Minimum direct gap and surface energy of films with (11-20) faces that contain phosphorus, calculated values

The table below lists the minimum direct gap and surface energy of 16 films with (11-20) faces that contain phosphorus. I calculated all values with PBE in CP2K.

| crystal | crystal structure | film | minimum direct gap (eV) | surface energy (J/m²) |
|---|---|---|---|---|
| Al4AsP3(11-20) | R3m | 3.9 Å | 2.27 | 0.695 |
| Al2AsP(11-20) | R3m | 4.0 Å | 2.22 | 0.631 |
| AlGa2In2P5(11-20) | R3m | 4.0 Å | 2.10 | 0.521 |
| Ga5As2P3(11-20) | R3m | 4.0 Å | 1.98 | 0.497 |
| GaAlP2(11-20) | R3m | 7.8 Å | 1.74 | 0.816 |
| In2PN(11-20) | P3m1 | 3.9 Å | 1.64 | 0.371 |
| Al4InAs2P3(11-20) | R3m | 8.0 Å | 1.57 | 0.717 |
| Li4PCl(11-20) | R-3m | 10.5 Å | 1.32 | 0.409 |
| B2PN(11-20) | P3m1 | 7.2 Å | 1.28 | −0.003 |
| Mg2PCl(11-20) | P3m1 | 5.9 Å | 1.04 | 0.707 |
| InBP2(11-20) | R3m | 7.4 Å | 0.81 | 0.071 |
| Pb2PF(11-20) | R-3m | 8.3 Å | 0.41 | 0.360 |
| SrCuP(11-20) | P6_3/mmc | 6.2 Å | 0.39 | 0.939 |
| Al4GaAs4P(11-20) | R3m | 6.0 Å | 0.38 | 0.766 |
| Al4Bi2SbP(11-20) | P3m1 | 6.5 Å | 0.34 | 0.388 |
| GaP(11-20) | R-3m | 5.8 Å | 0.18 | 0.846 |

In this table SrCuP(11-20) has the highest surface energy, 0.939 J/m², and B2PN(11-20) the lowest, −0.003 J/m². No clear tendency links the surface energy to the minimum direct gap among these crystals.